### Point defects in crystals that contain aluminium with their computed maximum atomic spin moment and maximum gap near the Fermi level

We calculated the maximum atomic spin moment and maximum gap near the Fermi level for 13 point defects in crystals that contain aluminium using PBE in VASP 6.6.1, and the results are gathered in the table. The crystal structures were relaxed beforehand with PBEsol, a different method from the one used for the values here.

```
crystal	crystal structure	defect	max. spin moment of an atom (μB)	max. gap near the Fermi level (eV)
Al2SbAs	R3m	Sb vacancy, cell of 27 atoms	0.05	0.791
Al3GaO6	R3	Zn-doped, cell of 40 atoms	0.11	4.648
BaAl2B2O7	R32	Ba vacancy, cell of 47 atoms	0.15	4.864
Al2PbS4	Cccm	H interstitial, cell of 29 atoms	0.16	1.790
ScAlIn2O6	R3	Pb-doped, cell of 40 atoms	0.22	1.446
LaAlO3	I4/mcm	Pb-doped, cell of 40 atoms	0.28	2.498
ZnAl2O4	spinel	H interstitial, cell of 29 atoms	0.29	1.259
ScAlBi2O6	R3	Ge-doped, cell of 30 atoms	0.30	1.506
AlN	wurtzite	Al vacancy, cell of 35 atoms	0.42	3.237
Ba2TaAlO6	Fm-3m	Ta vacancy, cell of 39 atoms	0.42	3.559
Al2GaN3	Cmc2_1	Al vacancy (site 1 of 2), cell of 47 atoms	0.43	2.467
Al2O3	C2/m	Al vacancy (6-fold site), cell of 29 atoms	0.43	4.779
TaNbAl2O8	Cm	Al vacancy (site 1 of 2), cell of 35 atoms	0.44	3.308
```

The maximum atomic spin moment spans a range from 0.05 μB for the Sb vacancy in Al2SbAs up to 0.44 μB for the Al vacancy in TaNbAl2O8, which mark the smallest and largest values in the set. There is no clear trend linking the maximum gap near the Fermi level to the maximum atomic spin moment in this set. The Ba vacancy in BaAl2B2O7 and the Al vacancy in Al2O3 are almost equal in maximum gap near the Fermi level, at 4.864 eV and 4.779 eV. In maximum atomic spin moment they are clearly apart, at 0.15 μB and 0.43 μB.